Calculated with PBE in CP2K 2026.2, the ionisation energy and mean nearest-neighbour distance of 9 sheets that contain cadmium are listed here.

| crystal | ionisation energy (eV) | mean nearest-neighbour distance (Å) |
|---|---|---|
| CdF2 | 8.91 | 2.29 |
| CdCl2 | 8.15 | 2.68 |
| Cd2Br3Cl | 7.50 | 2.77 |
| Cd2I2BrCl | 6.58 | 2.84 |
| CdBr2 | 7.48 | 2.84 |
| CdHgBr4 | 7.19 | 2.85 |
| SrCdBr4 | 7.32 | 2.88 |
| Cd2I3Cl | 6.52 | 2.91 |
| CdI2 | 6.52 | 3.04 |

A higher ionisation energy tends to go with a smaller mean nearest-neighbour distance, with some exceptions. SrCdBr4 and Cd2I2BrCl go against this tendency. The ionisation energy of SrCdBr4 is 7.32 eV and that of Cd2I2BrCl is 6.58 eV, but the mean nearest-neighbour distance of SrCdBr4, 2.88 Å, is larger than that of Cd2I2BrCl, 2.84 Å. The mean nearest-neighbour distance is largest for CdI2 and smallest for CdF2.